Here 13 films that contain gallium are set out with their surface energy and band gap. None of these figures is measured: each was computed with r2SCAN in VASP.

| crystal | crystal structure | film | surface energy (J/m²) | band gap (eV) |
|---|---|---|---|---|
| AlGa2N3(100) | Cmc2_1 | 9.5 Å | 2.0 | 2.7 |
| Ga3In2SbAs4(100) | I-4m2 | 4.2 Å | 0.5 | 0.9 |
| AlGaS3(001) | C2/m | 20.3 Å | 0.7 | 1.9 |
| GaFe3(311) | Cu3Au type | 5.4 Å | 2.3 | 0.0 |
| GaInP2(11-20) | R3m | 6.0 Å | 0.8 | 0.8 |
| GaCuO2(11-20) | R-3m | 4.5 Å | 1.3 | 0.9 |
| Ga2PN(11-20) | R3m | 3.5 Å | 0.5 | 2.7 |
| AlGaIn2P4(010) | Cm | 8.1 Å | 0.8 | 1.7 |
| MgGa3Ni4(10-10) | R-3m | 5.9 Å | 1.7 | 0.0 |
| GaInAs2(11-20) | P3m1 | 8.3 Å | 0.5 | 1.6 |
| AlGaIn3Sb5(11-20) | R3m | 4.5 Å | 0.4 | 1.4 |
| ScGaO3(001) | Pnma | 10.0 Å | 1.7 | 3.4 |
| Ga3Sb2P(100) | Imm2 | 4.2 Å | 0.5 | 1.5 |

Looking down the surface energy column, the values run from 0.4 J/m² for AlGaIn3Sb5(11-20) up to 2.3 J/m² for GaFe3(311). Knowing the band gap of a crystal in this table tells us little about its surface energy. Splitting the table, the mean surface energy is 0.5 J/m² for the 3 crystals that contain antimony and 1.2 J/m² for the remaining ones.